Summary of substitution energy and change in volume per atom for point defects in crystals that contain germanium

This memo collects calculated substitution energy and change in volume per atom for 14 point defects in crystals that contain germanium. The calculations were run with MACE-MPA-0 in MACE 0.3.16.

<table>
<tr><th>crystal</th><th>crystal structure</th><th>defect</th><th>substitution energy (eV)</th><th>change in volume (%)</th></tr>
<tr><td>Zn4Si3GeN8</td><td>P1</td><td>O-doped, cell of 32 atoms</td><td>−1.85</td><td>0.75</td></tr>
<tr><td>ZnCu2GeSe4</td><td>I-42m</td><td>Al-doped, cell of 32 atoms</td><td>−1.51</td><td>−0.29</td></tr>
<tr><td>Si2Ge2SnC</td><td>P3m1</td><td>As-doped, −2% biaxial strain in the (0001) plane, cell of 24 atoms</td><td>−0.22</td><td>−0.03</td></tr>
<tr><td>V3Ge</td><td>Pm-3n</td><td>As-doped, cell of 32 atoms</td><td>−0.19</td><td>−0.05</td></tr>
<tr><td>BeCdGe2P4</td><td>I-4</td><td>Cu-doped, cell of 40 atoms</td><td>−0.17</td><td>−2.30</td></tr>
<tr><td>GeSn</td><td>Imm2</td><td>As-doped, cell of 30 atoms</td><td>0.00</td><td>0.38</td></tr>
<tr><td>Ge</td><td>Ia-3</td><td>Al-doped, cell of 32 atoms</td><td>0.13</td><td>−0.16</td></tr>
<tr><td>WMoSi2Ge2</td><td>P4mm</td><td>Mn-doped, cell of 24 atoms</td><td>0.24</td><td>−1.26</td></tr>
<tr><td>Ni2Ge</td><td>P6_3/mmc</td><td>Co-doped, cell of 36 atoms</td><td>0.26</td><td>−0.18</td></tr>
<tr><td>TiNbSiGe</td><td>Cm</td><td>Ta-doped, cell of 32 atoms</td><td>0.62</td><td>0.23</td></tr>
<tr><td>W4Si7Ge</td><td>Amm2</td><td>Zn-doped, cell of 36 atoms</td><td>1.22</td><td>0.39</td></tr>
<tr><td>Si5Ge2</td><td>Imm2</td><td>C-doped, cell of 28 atoms</td><td>1.51</td><td>−4.32</td></tr>
<tr><td>Si5GeN8</td><td>Pm</td><td>S-doped, cell of 42 atoms</td><td>2.79</td><td>2.31</td></tr>
<tr><td>In2Ge2O7</td><td>Fd-3m</td><td>S-doped, cell of 44 atoms</td><td>3.50</td><td>3.32</td></tr>
</table>

There is no clear connection between the change in volume per atom and the substitution energy of these crystals. At the upper end of the change in volume per atom values is S-doped In2Ge2O7, with 3.32 %. At the lower end is C-doped Si5Ge2, with −4.32 %. For these defects, which are neutral, the energies are based on exchanging atoms with the pure elements.